**Data on Debye temperature, elastic constant C44 and band gap for crystals that contain sulfur**

Using GPAW at the r2SCAN+D3(BJ) level, we calculated the Debye temperature, elastic constant C44 and band gap of 14 crystals that contain sulfur. The table summarizes the results.

```
crystal,structure,elastic Debye temperature (K),C44 (GPa),band gap (eV)
Li2S,antifluorite,614.8,37.5,3.860
ZnS,zinc blende,366.8,51.9,2.803
LiInS2,I-42d,267.5,27.9,2.746
Rb2S,antifluorite,159.7,6.8,2.406
Zn2SeS,P-4m2,318.7,46.6,2.260
Mg3HgSe2S2,P3m1,232.2,14.8,1.690
CdS,wurtzite,212.1,14.2,1.638
CdS,zinc blende,215.0,25.6,1.550
Cd2SeS,P-4m2,193.7,23.3,1.239
Zn3HgSe2S2,P3m1,251.4,22.0,1.224
ZnHgS2,P6_3mc,226.5,19.9,0.888
Zn4TeS3,P3m1,314.5,26.2,0.839
ZnCd2Te2S,P3m1,174.1,13.6,0.350
ZnHg2Te2S,P3m1,143.4,13.5,0.000
```

- Crystals with a higher elastic constant C44 tend to have a higher Debye temperature as well.
- The trend does not hold for Cd2SeS and Mg3HgSe2S2. Although the elastic constant C44 of Cd2SeS is higher (23.3 GPa versus 14.8 GPa), its Debye temperature, 193.7 K, is lower than that of Mg3HgSe2S2, 232.2 K.
- ZnS has the highest elastic constant C44 in the table at 51.9 GPa, while Rb2S has the lowest at 6.8 GPa.

Some of the crystals considered here are hypothetical, and calculations of this type cannot show whether they can be prepared.